Young's modulus, elastic constant C33 and elastic constant C44 across crystals that contain oxygen

Here we have 15 crystals that contain oxygen. For each one, the Young's modulus, elastic constant C33 and elastic constant C44 were calculated with rigid-ion Morse in LAMMPS.

```
crystal	structure	Young's modulus (GPa)	C33 (GPa)	C44 (GPa)
CoNi5O6	P-3m1	280	340.3	109.7
Mg3ZnSi2O8	R-3m	255	337.5	95.9
Sr2ZrTiO6	P4/mmm	246	333.8	90.8
SrCa3O4	R-3m	148	163.2	79.6
Ca3TiCoO6	R-3c	145	273.8	54.6
Mg2GeO4	P-3m1	125	308.1	53.8
Mg3ZnGe2O8	P-3m1	98	313.9	52.8
AlCuSn2O6	R3	179	293.3	52.5
Ca4ZnO5	I4/mmm	174	273.6	51.3
Sr3TiO5	I4/mcm	89	110.3	43.8
ZnCoO2	P3m1	99	154.2	41.4
TiSi2SnO8	P-4m2	72	125.0	36.1
SiGeSn2O8	P-4m2	61	110.5	33.5
Ba2ZrO4	I4/mmm	141	193.6	29.6
TiSiO4	P-3m1	96	198.4	28.3
```

In the table, CoNi5O6 has the highest elastic constant C33. That value is 340.3 GPa. At the other end sits Sr3TiO5, with 110.3 GPa. The elastic constant C33 and the Young's modulus tend to move together. A higher elastic constant C33 usually comes with a higher Young's modulus. There can be exceptions. Not every pair follows this. For Mg3ZnGe2O8, the elastic constant C33 is 313.9 GPa, above the 163.2 GPa of SrCa3O4. But the Young's modulus of Mg3ZnGe2O8 is 98 GPa, which is lower than the 148 GPa of SrCa3O4. 3 of the crystals contain magnesium. Their average elastic constant C33 comes to 319.8 GPa. The other crystals average 214.2 GPa.